Maximum atomic spin moment and maximum gap near the Fermi level of point defects in crystals that contain oxygen

Below are the maximum atomic spin moment and maximum gap near the Fermi level of 10 point defects in crystals that contain oxygen. They come from optB86b-vdW calculations in VASP. We used structures relaxed with PBEsol.

```
crystal	crystal structure	defect	max. spin moment of an atom (μB)	max. gap near the Fermi level (eV)
WO3	P2_1/c	4.17% N	0.457	0.70
Au2O3	Fdd2	N-doped, cell of 30 atoms	0.576	0.88
ZrMnO3	R-3	Mn interstitial, cell of 41 atoms	4.350	0.90
NaNbO3	R3c	16.7% N	0.495	0.97
BaNiO3	P6_3mc	Au-doped, cell of 30 atoms	0.321	0.97
MgNb2O6	P-42_1m	Ir-doped, cell of 36 atoms	1.004	1.02
BaTiO3	P4mm	Ti vacancy, cell of 39 atoms	0.455	2.17
Mg5ZnO6	Amm2	Zn vacancy, cell of 47 atoms	0.001	2.92
SnPbB2O6	R-3	B vacancy, cell of 39 atoms	0.154	2.97
ZrO2	P4_2/nmc	Ga-doped, cell of 24 atoms	0.104	4.03
```

For maximum gap near the Fermi level, Ga-doped ZrO2 stands at the top with 4.03 eV. WO3 with 4.17% N stands at the bottom with 0.70 eV. Maximum gap near the Fermi level and maximum atomic spin moment mostly run in opposite directions. A larger maximum gap near the Fermi level usually comes with a smaller maximum atomic spin moment. An exception is Ir-doped MgNb2O6. Its maximum gap near the Fermi level of 1.02 eV is larger than the 0.70 eV of WO3 with 4.17% N. Its maximum atomic spin moment of 1.004 μB is larger than the 0.457 μB of WO3 with 4.17% N.